## Table of maximum gap near the Fermi level and substitution energy for point defects in crystals that contain lanthanum

For 10 point defects in crystals that contain lanthanum I calculated the maximum gap near the Fermi level and substitution energy with PBEsol, using VASP 6.6.1, and collected the results below.

<table>
<tr><th>crystal</th><th>crystal structure</th><th>defect</th><th>max. gap near the Fermi level (eV)</th><th>substitution energy (eV)</th></tr>
<tr><td>LaAlO3</td><td>Imma</td><td>Ge-doped, cell of 40 atoms</td><td>3.6</td><td>6.10</td></tr>
<tr><td>NaLaZr2O6</td><td>Imm2</td><td>Br-doped, cell of 30 atoms</td><td>3.5</td><td>4.70</td></tr>
<tr><td>LaScO3</td><td>Pnma</td><td>Sr-doped, cell of 40 atoms</td><td>4.0</td><td>3.71</td></tr>
<tr><td>KLaTi2O6</td><td>Pmm2</td><td>H-doped, cell of 40 atoms</td><td>2.0</td><td>3.68</td></tr>
<tr><td>LaYAl2O6</td><td>R32</td><td>Si-doped, cell of 40 atoms</td><td>4.4</td><td>3.36</td></tr>
<tr><td>LaYNb2O8</td><td>C2</td><td>Ti-doped, cell of 24 atoms</td><td>3.4</td><td>1.78</td></tr>
<tr><td>La3YO6</td><td>P3m1</td><td>F-doped, cell of 30 atoms</td><td>3.8</td><td>0.98</td></tr>
<tr><td>La2O3</td><td>P-3m1</td><td>F-doped, −1% biaxial strain in the (0001) plane, cell of 30 atoms</td><td>3.5</td><td>0.81</td></tr>
<tr><td>LaBr3</td><td>P6_3/m</td><td>I-doped, cell of 24 atoms</td><td>3.0</td><td>0.66</td></tr>
<tr><td>LaNbO4</td><td>C2/c</td><td>Y-doped, cell of 24 atoms</td><td>3.6</td><td>−0.05</td></tr>
</table>

Of all the crystals here, Y-doped LaNbO4 has the lowest substitution energy, −0.05 eV, and Ge-doped LaAlO3 the highest, 6.10 eV. Within this table, knowing the substitution energy doesn't help much in guessing the maximum gap near the Fermi level. The substitution energy hardly differs between Sr-doped LaScO3 (3.71 eV) and H-doped KLaTi2O6 (3.68 eV), yet the maximum gap near the Fermi level does: 4.0 eV against 2.0 eV.